## Table of formation energy and band gap for crystals of space group C2/m

For 9 crystals of space group C2/m I have put together the formation energy and band gap below. None of these numbers are measured. They come from r2SCAN calculations run in the unnamed plane-wave code.

| crystal | formation energy (eV/atom) | band gap (eV) |
|---|---|---|
| Ta2Se5 | -0.5338 | 0.00 |
| SnPb3 | 0.0583 | 0.00 |
| LiInO | -1.1653 | 0.00 |
| Al6Pt5Ru | -0.9903 | 0.00 |
| CdSn5Se6 | -0.4433 | 0.25 |
| BaBiO3 | -1.9943 | 0.29 |
| Y2Si2S7 | -1.3869 | 1.85 |
| Al2Ga2SnO8 | -2.4780 | 3.72 |
| Ca3V2O8 | -3.0780 | 3.88 |

The band gap and the formation energy mostly move in opposite directions here, with a larger band gap usually meaning a lower formation energy. Compare CdSn5Se6 with LiInO: the band gap is 0.25 eV for CdSn5Se6 and 0.00 eV for LiInO, so CdSn5Se6 has the larger band gap. Even so, its formation energy of -0.4433 eV/atom is higher than the -1.1653 eV/atom of LiInO. If you separate out the 4 crystals that contain oxygen, their mean band gap is 1.97 eV, compared with 0.42 eV for the rest.